Maximum shift of a host atom and gap between filled and empty levels of point defects in crystals that contain antimony

The maximum shift of a host atom and gap between filled and empty levels shown for the following 12 point defects in crystals that contain antimony were obtained by calculation, with PBE+D3(BJ) as the method and CP2K 2026.2 as the code.

```
crystal	crystal structure	defect	max. shift of a host atom (Å)	gap between filled and empty levels (eV)
Sb2SeSI2	P2_1/m	Se-on-S antisite, cell of 24 atoms	0.07	1.2
SbSI	Pnma	S interstitial, cell of 25 atoms	1.33	1.0
Sb4Se3S3	Pm	Se vacancy (site 2 of 6), cell of 39 atoms	0.32	0.7
AlInSbP	Pmm2	P-on-Al antisite, cell of 32 atoms	0.24	0.3
GeSb2Te2S2	–	S-on-Te antisite (next to 3 Sb), sheet, cell of 28 atoms	0.05	0.2
BiSb3Te5Se	R3m	Bi-on-Sb antisite (site 3 of 3), cell of 30 atoms	0.07	0.1
GaIn2SbAs2	P3m1	In interstitial, cell of 25 atoms	2.48	0.0
Sb8Se5S7	Pm	H interstitial, cell of 41 atoms	0.20	0.0
AlSb	zinc blende	Al interstitial, cell of 55 atoms	0.07	0.0
AlIn3Sb3N	R3m	Al-on-Sb antisite, +1.2% biaxial strain in the (0001) plane, cell of 32 atoms	0.54	0.0
InSb	zinc blende	In-on-Sb antisite, cell of 32 atoms	0.05	0.0
LiSbTe2	R-3m	Li vacancy, −1% biaxial strain in the (0001) plane, cell of 27 atoms	0.11	0.0
```

There is no clear connection between the gap between filled and empty levels and the maximum shift of a host atom of these crystals.